We computed the density and mean nearest-neighbour distance of 10 crystals that contain lithium at the SevenNet-0 level in SevenNet, and the table gathers the values. The mean atomic mass is not produced by the calculations but is fixed by the formula.

```
crystal          structure  mean atomic mass (u)  density (g/cm³)  mean nearest-neighbour distance (Å)
Li6CoCl8             Fm-3m                    26            2.330                                2.515
LiBeAs              P4/nmm                    30            3.458                                2.452
Li2TaNbO6             I4mm                    38            4.951                                1.955
LiTi2BiO6               R3                    41            5.740                                1.949
Li2Ga4CuAgS8          Amm2                    45            3.676                                2.342
LiInO               P4_222                    46            4.468                                1.978
NaLiTa2O6              R32                    49            6.963                                2.041
LiAgS         half-Heusler                    49            4.402                                2.620
Li2GaIr              F-43m                    69            8.510                                2.595
LiZn2Pt            Heusler                    83            9.683                                2.646
```

Looking at the density, the largest value belongs to LiZn2Pt (9.683 g/cm³) and the smallest to Li6CoCl8 (2.330 g/cm³). As a rule, though not a strict one, the density increases along with the mean atomic mass. Compare LiAgS and LiTi2BiO6. LiAgS has the higher mean atomic mass, 49 u against 41 u, yet the density of LiAgS, at 4.402 g/cm³, is lower than the 5.740 g/cm³ of LiTi2BiO6. The lower density of LiAgS comes from its larger volume per atom. It has 18.5 Å³, compared with 11.8 Å³ for LiTi2BiO6, and this outweighs its heavier atoms. Another case runs against the tendency as well. Although the mean atomic mass of Li2Ga4CuAgS8 (45 u) is higher than that of Li2TaNbO6 (38 u), the density of Li2Ga4CuAgS8 is lower than that of Li2TaNbO6, with 3.676 g/cm³ against 4.951 g/cm³. Although the atoms of Li2Ga4CuAgS8 are heavier, it is the less dense of the two because they take up more room, at 20.3 Å³ per atom against 12.9 Å³ for Li2TaNbO6.